Here we list 14 crystals of space group P4/mmm that contain selenium together with their density and volume per atom. The values are results of PBE calculations that we run in the unnamed plane-wave code. The formula gives the mean atomic mass, so no calculation enters it.

```
crystal    density (g/cm³)  volume per atom (Å³)  mean atomic mass (u)
TiGa3Se2              4.68                 24.54                 69.16
Ga2SnSe4              4.67                 29.14                 82.01
MgCd3Se4              6.11                 23.02                 84.68
InSe5                 5.03                 28.06                 84.95
SiSnTeSe3             4.71                 30.02                 85.22
SbSe4                 5.61                 25.92                 87.53
CdSe                  6.52                 24.37                 95.69
Nb2SnSe               4.26                 37.40                 95.87
Sn2Se                 5.43                 32.26                105.46
In3Se                 3.76                 46.76                105.86
WSe2                  8.13                 23.27                113.93
PtSe2                 9.35                 20.90                117.67
In4PtSe               7.63                 26.60                122.22
W2Se                 11.28                 21.93                148.88
```

Most crystals that have a higher density show a smaller volume per atom. The tendency does not hold for Sn2Se and TiGa3Se2. With 5.43 g/cm³ against 4.68 g/cm³, Sn2Se has the higher density, yet its volume per atom (32.26 Å³) is larger than that of TiGa3Se2 (24.54 Å³).

The higher density of Sn2Se comes from heavier atoms. Its mean atomic mass is 105.46 u, while TiGa3Se2 has 69.16 u, and this outweighs the larger volume per atom of Sn2Se. W2Se shows the highest density in the table, at 11.28 g/cm³, while In3Se has the lowest, at 3.76 g/cm³.